# Computed longitudinal speed of sound and Young's modulus of some crystals that contain tin

Using GPAW 26.7.0, the longitudinal speed of sound and Young's modulus of 7 crystals that contain tin were calculated with r2SCAN. The results are set out in the table below. Note the difference in kind: the mean atomic mass comes from the formula, not from the calculations.

| crystal | longitudinal speed of sound (km/s) | Young's modulus (GPa) | mean atomic mass (u) |
|---|---|---|---|
| Zn2GeSnAs4 (I-4) | 4.7 | 99.7 | 77.7 |
| SnTe (NiAs type) | 3.3 | 52.8 | 123.2 |
| GeSn (wurtzite) | 4.3 | 87.4 | 95.7 |
| SnC (zinc blende) | 6.2 | 229.9 | 65.4 |
| KSnP (P6_3mc) | 4.1 | 52.4 | 62.9 |
| LiMgPtSn (F-43m) | 4.3 | 118.4 | 86.3 |
| Ca3SnSe4 (Pm-3m) | 4.7 | 81.1 | 69.4 |

Of all the crystals listed, SnC has the highest Young's modulus (229.9 GPa) and KSnP the lowest (52.4 GPa). Crystals with a higher longitudinal speed of sound mostly have a higher Young's modulus as well. Compare Ca3SnSe4 with LiMgPtSn. The longitudinal speed of sound of Ca3SnSe4 is 4.7 km/s, that of LiMgPtSn 4.3 km/s, and yet the Young's modulus of Ca3SnSe4 (81.1 GPa) is lower than that of LiMgPtSn (118.4 GPa).